Calculated outward shift of the neighbours and maximum shift of a host atom of point defects in crystals that contain silicon

For 7 point defects in crystals that contain silicon, outward shift of the neighbours and maximum shift of a host atom were computed. The method was r2SCAN, and the program was GPAW. The table shows the results.

| crystal | crystal structure | defect | mean outward shift of neighbours (Å) | max. shift of a host atom (Å) |
|---|---|---|---|---|
| Si | Ia-3 | Si vacancy, cell of 31 atoms | -0.38 | 1.124 |
| Si3Ge5Sn2 | Imm2 | Si vacancy (site 1 of 2), cell of 29 atoms | -0.26 | 0.465 |
| Si3Ge5 | R3m | Si vacancy (site 3 of 3), cell of 31 atoms | -0.06 | 0.440 |
| Si3Ge2Sn2C3 | P3m1 | C-on-Si antisite (site 3 of 3), cell of 30 atoms | -0.30 | 0.304 |
| SiGe3 | P-6m2 | Si vacancy, cell of 31 atoms | -0.07 | 0.300 |
| Hf3Si3P8 | C2 | P-on-Si antisite (4-fold site), cell of 28 atoms | -0.07 | 0.101 |
| V3Si | Pm-3n | Si-on-V antisite, cell of 32 atoms | 0.02 | 0.086 |

The outward shift of the neighbours is largest for the Si-on-V antisite in V3Si (0.02 Å) and smallest for the Si vacancy in Si (-0.38 Å). Sorted by maximum shift of a host atom, the crystals show a mostly falling outward shift of the neighbours. A crystal with a larger maximum shift of a host atom usually has a smaller outward shift of the neighbours. The Si vacancy in Si3Ge5 does not follow this. Its maximum shift of a host atom is larger than that of the Si vacancy in SiGe3, 0.440 Å against 0.300 Å. Yet its outward shift of the neighbours is larger: -0.06 Å against -0.07 Å.